Results for crystals of space group P3m1 that contain carbon: density and mean nearest-neighbour distance

The following table summarises density and mean nearest-neighbour distance for 10 crystals of space group P3m1 that contain carbon. The values were computed in GPAW 26.7.0 at the r2SCAN level. The column of mean atomic mass is derived from the chemical formula alone.

\begin{tabular}{lrrr}
\hline
crystal & mean atomic mass (u) & density (g/cm³) & mean nearest-neighbour distance (Å) \\
\hline
SiGe3C2 & 45 & 4.46 & 2.079 \\
MoSiC2 & 37 & 5.32 & 1.932 \\
Ge3Sn2C7 & 45 & 5.83 & 1.807 \\
GeSn4C & 93 & 5.87 & 2.425 \\
GeC & 42 & 5.88 & 1.979 \\
Ti3Al2Mo3C4 & 44 & 5.96 & 2.223 \\
Zr3HfCN3 & 63 & 8.62 & 2.280 \\
TaNbVC3 & 60 & 9.53 & 2.170 \\
HfNb2CN2 & 67 & 9.96 & 2.222 \\
HfMoCN & 75 & 10.73 & 2.196 \\
\hline
\end{tabular}

On the whole, the mean nearest-neighbour distance is larger where the mean atomic mass is higher, although the tendency is not strict. An exception is seen for TaNbVC3 and Ti3Al2Mo3C4: TaNbVC3 has the higher mean atomic mass of the two (60 u against 44 u), yet its mean nearest-neighbour distance is smaller (2.170 Å against 2.223 Å). The mean nearest-neighbour distance is largest for GeSn4C, with 2.425 Å, and smallest for Ge3Sn2C7, with 1.807 Å.